Crystals that contain titanium: mean nearest-neighbour distance, formation energy and density

I ran PET-OMat-S calculations in UPET for 9 crystals that contain titanium. The table gives their mean nearest-neighbour distance, formation energy and density.

```
crystal     structure  mean nearest-neighbour distance (Å)  formation energy (eV/atom)  density (g/cm³)
CaTi2S4          C2/m                                 2.51                       -1.58             3.06
TiNiSi           Pnma                                 2.40                       -0.82             5.65
TiGa12           Im-3                                 2.82                       -0.08             6.26
Ti5TaC6          C2/m                                 2.17                       -0.88             6.56
TiNbN2          P-3m1                                 2.17                       -1.23             6.64
Zr2TiN3         P-3m1                                 2.23                       -1.77             6.66
Ti3Mn3InAs       Amm2                                 2.56                       -0.13             6.73
Ti2Nb3N5       I4/mmm                                 2.15                       -1.27             7.01
TiTaSi3Ge        C222                                 2.58                       -0.45             7.16
```

The formation energy of TiGa12 is the highest here, -0.08 eV/atom. The formation energy of Zr2TiN3 is the lowest, -1.77 eV/atom. Crystals with a larger mean nearest-neighbour distance mostly have a higher formation energy as well. It is a tendency, not a strict rule. CaTi2S4 is one case that doesn't fit. Its mean nearest-neighbour distance of 2.51 Å is larger than the 2.17 Å of Ti5TaC6. Its formation energy of -1.58 eV/atom is lower than the -0.88 eV/atom of Ti5TaC6. Averaged over the 3 crystals that contain nitrogen, the formation energy is -1.42 eV/atom. For the rest it is -0.66 eV/atom.